## Table of maximum zone-centre phonon frequency without LO shift and lattice parameter a: crystals with the Heusler structure that contain tin

Listed below are 10 crystals with the Heusler structure that contain tin together with their maximum zone-centre phonon frequency without LO shift and lattice parameter a. The values come from PET-OMat-S calculations performed in UPET. The mean atomic mass given in the table is derived from the composition alone.

| crystal | max. phonon at Γ, no LO shift (cm⁻¹) | mean atomic mass (u) | a (Å) |
|---|---|---|---|
| MnAu2Sn | 121 | 141.9 | 6.713 |
| TiCo2Sn | 224 | 71.1 | 6.084 |
| InAuSn2 | 91 | 137.3 | 7.357 |
| LiGa2Sn | 176 | 66.3 | 6.958 |
| Mn2CrSn | 237 | 70.1 | 6.066 |
| Cu2AuSn | 150 | 110.7 | 6.382 |
| CuAg2Sn | 134 | 99.5 | 6.612 |
| CuHg2Sn | 75 | 145.9 | 7.102 |
| Ni2PdSn | 211 | 85.6 | 6.094 |
| Mn2FeSn | 254 | 71.1 | 6.152 |

A larger lattice parameter a usually goes with a lower maximum zone-centre phonon frequency without LO shift in this table. LiGa2Sn and CuAg2Sn run counter to this tendency. LiGa2Sn has the larger lattice parameter a of the two, 6.958 Å against 6.612 Å, but a higher maximum zone-centre phonon frequency without LO shift, 176 cm⁻¹ against 134 cm⁻¹. A second departure is seen for Mn2FeSn relative to TiCo2Sn: the lattice parameter a of Mn2FeSn is larger, 6.152 Å versus 6.084 Å, whereas its maximum zone-centre phonon frequency without LO shift is higher, 254 cm⁻¹ versus 224 cm⁻¹. The highest maximum zone-centre phonon frequency without LO shift in the table belongs to Mn2FeSn (254 cm⁻¹), and the lowest to CuHg2Sn (75 cm⁻¹). Splitting the table by whether the crystals contain copper gives mean maximum zone-centre phonon frequencies without LO shift of 120 cm⁻¹ for those 3 and 188 cm⁻¹ for the rest.